**Tabulated substitution energy and distance to the site's neighbours for phosphorus-doped crystals**

The table below lists the substitution energy and distance to the site's neighbours of 18 phosphorus-doped crystals. All values were calculated with PET-OMat-S using UPET 0.3.1.

| crystal | crystal structure | defect | substitution energy (eV) | mean distance to neighbours (Å) |
|---|---|---|---|---|
| Si7Sn | P3m1 | P-doped, cell of 32 atoms | 0.26 | 2.40 |
| Si2Ge2Sn | R3m | P-doped, cell of 30 atoms | 0.25 | 2.54 |
| BaRh2As2 | I4/mmm | P-doped, cell of 25 atoms | −0.44 | 2.33 |
| Si4GeSnC4 | P3m1 | P-doped, cell of 30 atoms | 0.81 | 2.26 |
| Si | diamond | P-doped, cell of 54 atoms | 0.06 | 2.36 |
| ZrBrN | – | P-doped, sheet, cell of 24 atoms | 3.01 | 2.52 |
| SiSn | P3m1 | P-doped, cell of 24 atoms | −0.07 | 2.57 |
| TiNbC2 | R-3m | P-doped, cell of 28 atoms | 1.09 | 2.39 |
| Ta4SeS | – | P-doped, sheet, cell of 24 atoms | 0.34 | 2.58 |
| Si15Ge | Amm2 | P-doped, cell of 32 atoms | 0.11 | 2.36 |
| ZnHgS2 | P3m1 | P-doped, cell of 36 atoms | 1.36 | 2.41 |
| Si5Ge7 | P3m1 | P-doped, cell of 36 atoms | 0.19 | 2.42 |
| Si3C | P-4m2 | P-doped, cell of 32 atoms | 0.63 | 1.96 |
| MoSi2C3 | P3m1 | P-doped, cell of 48 atoms | 0.28 | 1.83 |
| Zn3Cd3Se2S4 | P3m1 | P-doped, cell of 36 atoms | 1.99 | 2.43 |
| Si4GeSn | Cm | P-doped, cell of 36 atoms | −0.09 | 2.44 |
| FeNiAs4 | R-3m | P-doped, cell of 24 atoms | 0.03 | 2.43 |
| Ti3NbC4 | R-3m | P-doped, cell of 32 atoms | 0.76 | 2.33 |

At one end of the range lies P-doped Ta4SeS, with a distance to the site's neighbours of 2.58 Å, and at the other end lies P-doped MoSi2C3, with a distance to the site's neighbours of 1.83 Å. The distance to the site's neighbours and the substitution energy do not appear to be related in any clear way for the crystals listed here. Although P-doped Si2Ge2Sn and P-doped ZrBrN hardly differ in the distance to the site's neighbours, at 2.54 Å and 2.52 Å, a clear difference is seen in the substitution energy, at 0.25 eV and 3.01 eV.